The table below lists the work function and density of states near the Fermi level of 12 films that contain nickel, as calculated with WC in SIESTA. The crystal structures had been relaxed with PBEsol before these calculations were performed.

| crystal | crystal structure | film | work function (eV) | DOS within 0.2 eV of the Fermi level (states/eV per atom) |
|---|---|---|---|---|
| NiPtSi2(110) | P4mm | 4.6 Å | 4.88 | 0.24 |
| CoNiSi4(11-20) | R-3m | 7.5 Å | 4.93 | 0.39 |
| NiSi(001) | P2_13 | 4.5 Å | 4.68 | 0.39 |
| NiSbSe(001) | P2_13 | 9.0 Å | 4.54 | 0.45 |
| Al4Ni3Pt(110) | P4/mmm | 10.2 Å | 4.70 | 0.46 |
| TiAl3NiPt(010) | Amm2 | 5.8 Å | 4.27 | 0.62 |
| NiCu2(010) | – | 11 Å, Cu at the surface | 4.75 | 0.78 |
| ZrNi4As2(001) | P4_2/mnm | 7.4 Å | 4.42 | 0.80 |
| HfNi2Si2(100) | I4/mmm | 7.4 Å | 4.52 | 0.83 |
| Fe3NiP2(100) | Pmn2_1 | 5.3 Å | 4.54 | 0.93 |
| NiPt(110) | P4/mmm | 5.7 Å | 5.30 | 1.70 |
| Mn2Ni3Pt3(111) | – | 8 Å, Pt at the surface | 5.52 | 2.15 |

For this set of crystals, knowing the density of states near the Fermi level gives little indication of the work function. Averaged over the 4 crystals that contain silicon, the density of states near the Fermi level is 0.46 states/eV per atom. For the others it is 0.99 states/eV per atom. The highest density of states near the Fermi level in the table belongs to Mn2Ni3Pt3(111) (2.15 states/eV per atom), the lowest to NiPtSi2(110) (0.24 states/eV per atom).